Band gap and electron affinity in films with (110) faces

Here we compare 10 films with (110) faces. We calculate their band gap and electron affinity with HSE06@PBE, using GPAW. Before these calculations, we relax the crystal structures with PBE.

| crystal | crystal structure | film | band gap (eV) | electron affinity (eV) |
|---|---|---|---|---|
| CdF2(110) | fluorite | 7.7 Å | 4.86 | 4.33 |
| Na2BrF(110) | P4/mmm | 5.6 Å | 6.17 | 1.93 |
| RbAu(110) | CsCl type | 8.9 Å | 1.22 | 2.70 |
| CsAu(110) | CsCl type | 9.3 Å | 1.74 | 2.28 |
| ZnS(110) | zinc blende | 5.8 Å | 3.53 | 3.35 |
| LiCl(110) | rock salt | 9.1 Å | 6.27 | 1.41 |
| GeSnO4(110) | I4_1md | 4.7 Å | 3.52 | 6.00 |
| LiAgF2(110) | I-42d | 7.3 Å | 3.79 | 4.00 |
| Pb2SeS(110) | P4/mmm | 12.2 Å | 1.61 | 3.19 |
| NaAlAsI(110) | Fmmm | 8.8 Å | 1.26 | 3.47 |

Knowing the band gap of a crystal in this table tells us little about its electron affinity.